With LDA in the unnamed code, the mean nearest-neighbour distance and band gap were calculated for 7 sheets that contain hafnium. The results are listed in the table.

```
crystal	form	mean nearest-neighbour distance (Å)	band gap (eV)
Zr3HfSn4Te16	single layer	2.862	0.000
ZrHfSn2Te8	single layer	2.856	0.000
ZrHf3Sn4Te16	single layer	2.853	0.000
HfSnTe4	single layer	2.851	0.000
HfTe2	single layer	2.837	0.000
HfSe2	single layer	2.635	0.327
HfS2	2 layers	2.510	0.882
```

The mean nearest-neighbour distance ranges from 2.510 Å for HfS2 to 2.862 Å for Zr3HfSn4Te16. A tendency is seen between band gap and mean nearest-neighbour distance. Where the band gap is larger, the mean nearest-neighbour distance is mostly smaller.